## Calculated minimum direct gap and electron affinity for films with (110) faces that contain iodine

This section reports calculated values of the minimum direct gap and electron affinity for 12 films with (110) faces that contain iodine. All calculations were carried out in Quantum ESPRESSO at the PBE level.

| crystal | crystal structure | film | minimum direct gap (eV) | electron affinity (eV) |
|---|---|---|---|---|
| LiI(110) | rock salt | 4.3 Å | 3.9 | 2.2 |
| CsI(110) | CsCl type | 6.6 Å | 3.4 | 1.6 |
| CsRbI2(110) | – | 11 Å, Rb at the surface | 3.3 | 2.0 |
| CsKI2(110) | – | 11 Å, K at the surface | 3.3 | 2.1 |
| RbNaHI(110) | P4mm | 12.3 Å | 3.3 | 1.5 |
| K2IBr(110) | P4/mmm | 8.9 Å | 3.2 | 2.0 |
| KI(110) | CsCl type | 9.2 Å | 3.0 | 2.0 |
| CsTlICl(110) | P4mm | 10.5 Å | 2.9 | 2.1 |
| CsTlI2(110) | – | 11 Å, Tl at the surface | 2.8 | 3.0 |
| TlI(110) | rock salt | 15.1 Å | 2.4 | 3.0 |
| Cs2PtI2Br4(110) | – | 8 Å, I at the surface | 1.0 | 4.7 |
| MgHf2IN3(110) | P4/mmm | 6.7 Å | 0.5 | 4.3 |

As a rule, though not without exceptions, a larger minimum direct gap is accompanied by a smaller electron affinity. The trend does not hold for all pairs. The minimum direct gap of LiI(110) is larger than that of K2IBr(110) (3.9 eV against 3.2 eV), but its electron affinity is larger (2.2 eV against 2.0 eV). The minimum direct gap ranges from 0.5 eV for MgHf2IN3(110) to 3.9 eV for LiI(110).